Outward shift of the neighbours, maximum shift of a host atom and defect formation energy in a set of point defects in crystals that contain aluminium

I used the unnamed code with r2SCAN+D3(BJ)-ATM to calculate the outward shift of the neighbours, maximum shift of a host atom and defect formation energy of 15 point defects in crystals that contain aluminium, and the table lists the results.

```
crystal     crystal structure                                             defect  mean outward shift of neighbours (Å)  max. shift of a host atom (Å)  defect formation energy (eV)
Sc2AlInO6                  R3                       Al vacancy, cell of 39 atoms                                 0.255                            0.3                          13.3
Al8Mo3                   C2/m        Mo vacancy (11-fold site), cell of 32 atoms                                -0.007                            0.2                           1.5
GaAlN2                     Cm  Al-on-Ga antisite (site 1 of 3), cell of 48 atoms                                -0.050                            0.1                          -1.9
Al4CdP4Se                 R3m   P-on-Al antisite (site 1 of 4), cell of 40 atoms                                -0.026                            0.1                           3.3
AlInO3                    R3c                       Al vacancy, cell of 39 atoms                                 0.183                            0.4                          13.3
ScAlN2                   C2/m         Al vacancy (site 2 of 2), cell of 23 atoms                                 0.152                            0.2                           8.4
ThAl2Au2               P4/nmm                Au-on-Th antisite, cell of 30 atoms                                 0.012                            0.1                           4.1
Al2O3                    C2/m          O vacancy (site 2 of 3), cell of 29 atoms                                -0.072                            0.1                           1.3
AlGaInAs3                  Cm  In-on-Al antisite (site 2 of 2), cell of 36 atoms                                 0.137                            0.1                           0.6
YAl2              cubic Laves                        Y vacancy, cell of 47 atoms                                -0.015                            0.2                           2.7
AlGaB4N6                   Cm          N vacancy (site 4 of 6), cell of 35 atoms                                 0.177                            0.6                           5.0
ScAl3N4                 Pm-3m                       Al vacancy, cell of 31 atoms                                 0.163                            0.2                           7.6
Al2Ga2SnO8               C2/m                       Al vacancy, cell of 38 atoms                                 0.138                            0.3                          13.2
ScAlIn2O6               P-6m2                       Sc vacancy, cell of 39 atoms                                 0.043                            0.6                          14.0
AlIn5As6                   Cm  As-on-In antisite (site 1 of 5), cell of 36 atoms                                -0.014                            0.0                           2.2
```

Of the crystals in the table, the Al vacancy in Sc2AlInO6 has the largest outward shift of the neighbours (0.255 Å) and the O vacancy in Al2O3 the smallest (-0.072 Å). A higher defect formation energy usually goes together with a larger outward shift of the neighbours in this table. The tendency does not hold for the P-on-Al antisite in Al4CdP4Se and the In-on-Al antisite in AlGaInAs3. The defect formation energy is 3.3 eV for the P-on-Al antisite in Al4CdP4Se and 0.6 eV for the In-on-Al antisite in AlGaInAs3, so it is higher for the P-on-Al antisite in Al4CdP4Se, whereas the outward shift of the neighbours of the P-on-Al antisite in Al4CdP4Se (-0.026 Å) is smaller than that of the In-on-Al antisite in AlGaInAs3 (0.137 Å). The mean outward shift of the neighbours is 0.153 Å for the 4 crystals that contain scandium and 0.042 Å for the others.

Each defect is neutral, and its energy is stated for atoms exchanged with the pure elements.